Elastic constant C44, Debye temperature and elastic constant C13 of crystals of space group I-4m2

This section reports calculated elastic constant C44, Debye temperature and elastic constant C13 for 8 crystals of space group I-4m2. All values come from SevenNet-l3i5 calculations carried out in SevenNet.

```
crystal    C44 (GPa)  elastic Debye temperature (K)  C13 (GPa)
AlGa2N3       143.61                         643.15     142.60
HfSi2SnO8      84.10                         578.88     140.37
ZrSi2SnO8      80.82                         623.92     139.87
AlGa2P3        53.03                         411.01      60.79
ZnCd2S3        24.56                         233.54      51.96
BeCd2Se2S      23.88                         230.18      48.61
AlGa2As3       37.55                         294.27      47.97
AlGa2Sb3       20.99                         198.66      23.21
```

- At 142.60 GPa, the elastic constant C13 of AlGa2N3 exceeds that of every other entry, and at 23.21 GPa, the elastic constant C13 of AlGa2Sb3 is below all the rest.
- Taken as a whole, the table suggests that a higher elastic constant C13 usually accompanies a higher elastic constant C44.
- One departure from the trend involves AlGa2As3 and ZnCd2S3. The elastic constant C44 is 37.55 GPa for AlGa2As3 and 24.56 GPa for ZnCd2S3, whereas the elastic constant C13 is 47.97 GPa and 51.96 GPa respectively, so the elastic constant C13 of AlGa2As3 is lower despite its higher elastic constant C44.